Calculations with LDA in SIESTA provided the net spin moments per atom of 8 crystals that contain nickel, which are listed in the table below. Unlike the other columns, the mean atomic mass is obtained from the formula rather than from the calculations.

| crystal | structure | net moment per atom (μB) | mean atomic mass (u) |
|---|---|---|---|
| Fe4CoNiPd2 | R3m | 1.8 | 69.23 |
| CoNiCuIr | P3m1 | 0.6 | 93.35 |
| Ni3Pt2 | C2/m | 0.5 | 113.25 |
| Ni2Pt | Cmmm | 0.5 | 104.16 |
| FeCo2Ni2W3 | Cmm2 | 0.2 | 105.33 |
| InNi3Au3Sn | Pmm2 | 0.0 | 125.06 |
| NiCu | CsCl type | 0.0 | 61.12 |
| CaNi5 | P6/mmm | 0.0 | 55.59 |

The mean atomic mass and the net spin moment per atom show no clear relation in this table. The 3 crystals that contain cobalt have a mean net spin moment per atom of 0.9 μB, while the others average 0.2 μB.